# Calculated minimum direct gaps of crystals of space group I-42d

For 12 crystals of space group I-42d, minimum direct gaps were calculated with PBE using VASP. The results are given below. Mean atomic mass is given for reference and is fixed by the formula of each crystal.

```
crystal   mean atomic mass (u)  minimum direct gap (eV)
HfS2                      80.9                     2.64
NaS2                      29.0                     2.05
SnS2                      60.9                     1.92
La2CdS4                   74.1                     1.77
AgBO2                     37.7                     1.59
Zr2SiN4                   38.1                     1.58
CdBi2S4                   94.1                     1.39
ScCuSe2                   66.6                     1.32
SnSe2                     92.2                     1.30
AlAgSe2                   73.2                     1.11
CuBO2                     26.6                     0.81
La2CdTe4                 128.7                     0.51
```

- Of all entries, HfS2 shows the largest minimum direct gap (2.64 eV) and La2CdTe4 the smallest (0.51 eV).
- No clear relation between mean atomic mass and minimum direct gap is seen in this table.
- The mean minimum direct gap is 1.95 eV among the 5 crystals that contain sulfur and 1.17 eV among the rest.